### Calculated mean nearest-neighbour distance, surface energy and minimum direct gap of films with (010) faces that contain oxygen

Listed below are 8 films with (010) faces that contain oxygen with their mean nearest-neighbour distance, surface energy and minimum direct gap. All values were computed with PBEsol using SIESTA 5.4.2.

```
crystal	crystal structure	film	mean nearest-neighbour distance (Å)	surface energy (J/m²)	minimum direct gap (eV)
ZrO2(010)	Pnma	6.0 Å	1.9579	0.548	4.75
ZrHfO4(010)	P2_1/c	9.8 Å	2.0018	1.352	3.98
CsSO2F(010)	Pnma	12.6 Å	1.8654	0.221	3.90
PbSO3(010)	P2_1/m	10.6 Å	1.7545	0.491	3.01
HfO2(010)	P2_1/c	5.2 Å	1.9656	2.749	2.37
Nb2O5(010)	Pmmn	13.0 Å	1.8757	0.791	2.10
Ba2CuO3(010)	Immm	8.2 Å	2.1439	0.902	0.61
Sr2CuO3(010)	Immm	8.0 Å	2.0960	1.210	0.52
```

A larger mean nearest-neighbour distance mostly goes with a higher surface energy in these crystals. An exception is Ba2CuO3(010): its mean nearest-neighbour distance is larger than that of HfO2(010) (2.1439 Å against 1.9656 Å), yet its surface energy is lower (0.902 J/m² against 2.749 J/m²). ZrO2(010) and HfO2(010) have almost the same mean nearest-neighbour distance (1.9579 Å and 1.9656 Å) but clearly different surface energy (0.548 J/m² and 2.749 J/m²).